The table lists 7 point defects in crystals that contain silicon with their distance to the site's neighbours and change in volume per atom, calculated with RPBE in GPAW.

| crystal | crystal structure | defect | mean distance to neighbours (Å) | change in volume (%) |
|---|---|---|---|---|
| WSi2 | I4/mmm | 25% Ga, −0.5% biaxial strain in the (001) plane | 2.666 | 3.231 |
| Si5GeSn2 | Cm | 20% Al | 2.574 | 2.193 |
| Ti2NiPtSi4 | Pm | 25% Bi | 2.963 | 12.589 |
| TiSi2 | Fddd | 25% Nb | 2.722 | 0.746 |
| SiC | P6_3mc | P-doped, cell of 32 atoms | 1.858 | -0.526 |
| HfSi | Pnma | 25% Nb | 2.728 | -2.751 |
| Si2Ge13Sn | P3m1 | 7.69% In | 2.703 | 2.681 |

Of all entries, Ti2NiPtSi4 with 25% Bi has the largest distance to the site's neighbours (2.963 Å) and P-doped SiC has the smallest (1.858 Å). The distance to the site's neighbours does not follow the change in volume per atom in any clear way here.